## Elastic constant C11 and lattice parameter a of crystals of space group P-6m2 that contain carbon

For each of 20 crystals of space group P-6m2 that contain carbon, elastic constant C11 and lattice parameter a are given. These were obtained with PBEsol, run in the unnamed plane-wave code. Calculations like these leave open whether all of the crystals can be made. Some of them are only known on paper.

```
crystal,C11 (GPa),a (Å)
NbW2CN2,708,2.896
TaMo2CN2,683,2.893
NbMo2CN2,670,2.894
CrMo3C2N2,653,2.824
TiTa2CN2,568,2.946
Nb4MoC2N3,562,2.943
Nb5C2N3,556,2.972
TiNb2CN2,534,2.950
Ta4NbC5,521,3.025
NbAlC2,473,3.087
W2SiC,463,2.970
TaNbRuC,424,3.044
Nb6AlSiC4,394,3.106
TiAlWC,354,3.000
HfAlWC,335,3.106
ZrAlWC,310,3.129
Ti4InGeC2,307,3.084
Ti4HgPbC2,291,3.136
ScIn3C3,160,3.783
VTl2CS,125,3.465
```

A tendency is seen: as the elastic constant C11 rises, the lattice parameter a mostly falls. Against this trend, the lattice parameter a of NbAlC2 (3.087 Å) is larger than that of TiAlWC (3.000 Å), even though the elastic constant C11 of NbAlC2 (473 GPa) is higher than that of TiAlWC (354 GPa). The elastic constant C11 ranges from 125 GPa for VTl2CS to 708 GPa for NbW2CN2.